I calculated the Sommerfeld coefficient, quasiparticle mass enhancement and maximum instantaneous d-shell moment of 9 crystals of space group P4/mmm with PBEsol+DMFT, using w2dynamics, and collected the results in the table below. All structures come from an earlier relaxation with r2SCAN, and I used them as they were. DMFT describes the paramagnet at 600 K.

```
crystal   Sommerfeld coefficient γ (mJ/(K²·mol of atoms))  mass enhancement  max. instantaneous moment of a d shell (μB)
VAlCo2                                               8.46             1.843                                        1.938
NbAl3Mo4                                             1.50             1.128                                        1.765
NbIr                                                 2.00             1.073                                        1.714
MgTiPt2                                              2.46             1.257                                        1.609
Ru4SiGe                                              3.69             1.308                                        1.533
TiAlN2                                               0.77             1.248                                        1.429
Al3Ni2Ag                                             0.73             1.099                                        0.923
InAu2Pd                                              0.94             1.010                                        0.644
HfZnPd6                                              1.32             1.015                                        0.557
```

Crystals with a larger Sommerfeld coefficient mostly have a larger maximum instantaneous d-shell moment as well. Against this tendency, the maximum instantaneous d-shell moment of Ru4SiGe (1.533 μB) is smaller than that of NbAl3Mo4 (1.765 μB), although Ru4SiGe has a larger Sommerfeld coefficient (3.69 mJ/(K²·mol of atoms) against 1.50 mJ/(K²·mol of atoms)). The maximum instantaneous d-shell moment is largest for VAlCo2, at 1.938 μB, and smallest for HfZnPd6, at 0.557 μB.